### Maximum atomic spin moment and band gap across a set of crystals that contain rubidium

Using VASP with r2SCAN, the maximum atomic spin moment and band gap were calculated for 9 crystals that contain rubidium, and the results are gathered in the table. The geometries were taken from an earlier relaxation carried out with PBEsol. The mean atomic mass in the table requires no calculation, since it follows from the formula.

```
crystal    structure  max. spin moment of an atom (μB)  mean atomic mass (u)  band gap (eV)
Rb2KCrF6       Fm-3m                             2.844                 37.60          3.643
Rb2KVF6        Fm-3m                             1.872                 37.50          0.000
Rb3CrBr6      I4/mmm                             3.001                 78.78          2.078
CsRbMnF6       F-43m                             2.776                 43.03          3.565
Rb2VAsP         Immm                             1.986                 65.55          0.000
RbFeS2          C2/c                             2.497                 51.36          0.000
Rb2MnF6        Fm-3m                             2.787                 37.76          3.547
Rb2MnHgF6      Fm-3m                             2.931                 54.05          0.970
RbVCuN2        P-4m2                             1.105                 45.59          0.000
```

On average, the band gap comes to 0.000 eV for the 3 crystals that contain vanadium and to 2.300 eV for the others. Looking down the table, the crystals with a larger maximum atomic spin moment mostly show a larger band gap as well. Rb2MnHgF6 does not fit this tendency: its maximum atomic spin moment is larger than that of CsRbMnF6 (2.931 μB against 2.776 μB), yet its band gap is smaller (0.970 eV against 3.565 eV).